So far I have finished 11 crystals with the Heusler structure that contain nickel. The table shows their Fermi velocity, lattice parameter a, density of states near the Fermi level and density, all calculated with LDA in SIESTA.

| crystal | mean Fermi velocity (×10⁵ m/s) | a (Å) | DOS within 0.2 eV of the Fermi level (states/eV per atom) | density (g/cm³) |
|---|---|---|---|---|
| LiNi2Si | 5.43 | 5.425 | 0.55 | 6.340 |
| LiNi2Ge | 4.97 | 5.552 | 0.60 | 7.645 |
| AlGaNi2 | 7.45 | 5.667 | 0.40 | 7.812 |
| LiGa2Ni | 9.93 | 5.764 | 0.23 | 7.112 |
| LiNi2Sn | 5.53 | 5.869 | 0.58 | 7.984 |
| NiCu2Sn | 7.66 | 5.928 | 0.41 | 9.707 |
| TiNi2Sn | 3.11 | 5.973 | 0.63 | 8.849 |
| TiInNi2 | 2.87 | 5.985 | 0.84 | 8.676 |
| NiAg2Sn | 6.48 | 6.342 | 0.50 | 10.239 |
| NiAu2Sn | 5.92 | 6.386 | 0.58 | 14.570 |
| In2NiSn | 6.04 | 6.851 | 0.54 | 8.409 |

Broadly, a crystal with a higher density of states near the Fermi level has a lower Fermi velocity in these results. I note an exception in NiAu2Sn compared with LiNi2Si: its density of states near the Fermi level is higher (0.58 states/eV per atom versus 0.55 states/eV per atom), while its Fermi velocity is higher (5.92 ×10⁵ m/s versus 5.43 ×10⁵ m/s). I find the highest density of states near the Fermi level for TiInNi2, at 0.84 states/eV per atom, and the lowest density of states near the Fermi level for LiGa2Ni, at 0.23 states/eV per atom. For the series LiNi2Si 0.55 states/eV per atom, LiNi2Ge 0.60 states/eV per atom, LiNi2Sn 0.58 states/eV per atom, in which a single element moves down its group, the density of states near the Fermi level does not follow a single direction.